**Table of band gap, volume per atom and density for crystals of two elements**

For this part of the report, 7 crystals of two elements were calculated with PBE+SOC in the unnamed plane-wave code, and their band gap, volume per atom and density are given in the table. The mean atomic mass in the table was not a result of the calculations but followed directly from the formula of each crystal.

| crystal | structure | band gap (eV) | volume per atom (Å³) | mean atomic mass (u) | density (g/cm³) |
|---|---|---|---|---|---|
| MgSe | rock salt | 1.6 | 20.9 | 51.6 | 4.10 |
| HfB2 | P6/mmm | 0.0 | 9.9 | 66.7 | 11.14 |
| CdS | wurtzite | 1.1 | 26.0 | 72.2 | 4.61 |
| GaAs | Pmm2 | 0.0 | 19.9 | 72.3 | 6.04 |
| PbF2 | fluorite | 4.0 | 18.0 | 81.7 | 7.54 |
| CuI | zinc blende | 0.9 | 28.1 | 95.2 | 5.63 |
| TiAu | Pmma | 0.0 | 16.9 | 122.4 | 12.05 |

At the top end, the volume per atom of CuI was 28.1 Å³. At the bottom end was HfB2, with a volume per atom of 9.9 Å³. I found that a larger volume per atom usually went together with a lower density.

An exception to this was CuI: its volume per atom (28.1 Å³) was larger than that of MgSe (20.9 Å³), but its density (5.63 g/cm³) was higher than that of MgSe (4.10 g/cm³). Although CuI had the larger volume per atom, it was denser than MgSe because its atoms were heavier on average, 95.2 u against 51.6 u.